### The density and Young's modulus of crystals that contain ruthenium from calculations

We use UPET with PET-OMat-S to calculate the density and Young's modulus of 19 crystals that contain ruthenium. The table shows the results.

```
crystal,structure,density (g/cm³),Young's modulus (GPa)
RuRe3,P2_1/m,18.5,374.5
RuW7,P-4m2,17.8,289.3
TaRu,P4/mmm,14.6,181.4
RhRu3,Imm2,12.2,400.5
RhRu3,P-6m2,12.2,390.6
CoRu7,Amm2,11.9,418.6
TiRuWC,P6_3mc,11.1,275.7
ScTaRu2,Heusler,11.0,265.8
NiPt2RuSi4,Pm,9.7,195.9
Cu3Ru,Cu3Au type,9.7,149.7
Zn2FeRu3Ge2,I4mm,9.6,151.0
FeCo3Ni3Ru,Pmm2,9.3,230.7
TiNbRuN3,P3m1,7.7,228.5
CoRuSi,half-Heusler,7.5,86.9
CoRuSi2,P4mm,7.2,199.7
CrRuO3,R3c,6.3,173.9
ScNi2RuO6,R3,5.5,196.0
CoNiRu2Si8,P4mm,5.3,121.0
Ni3Ru2Si10,I4/mmm,5.2,100.4
```

At 418.6 GPa, the Young's modulus of CoRu7 is the highest Young's modulus in the table. The lowest Young's modulus belongs to CoRuSi, with 86.9 GPa. The density and the Young's modulus mostly rise together: a higher density usually comes with a higher Young's modulus. Compared with CoRuSi2, Cu3Ru goes against the trend. It has a higher density, 9.7 g/cm³ instead of 7.2 g/cm³, and still its Young's modulus of 149.7 GPa is lower than the 199.7 GPa of CoRuSi2. Averaged over the 5 crystals that contain silicon, the Young's modulus is 140.8 GPa. For the remaining crystals, the mean is 266.2 GPa.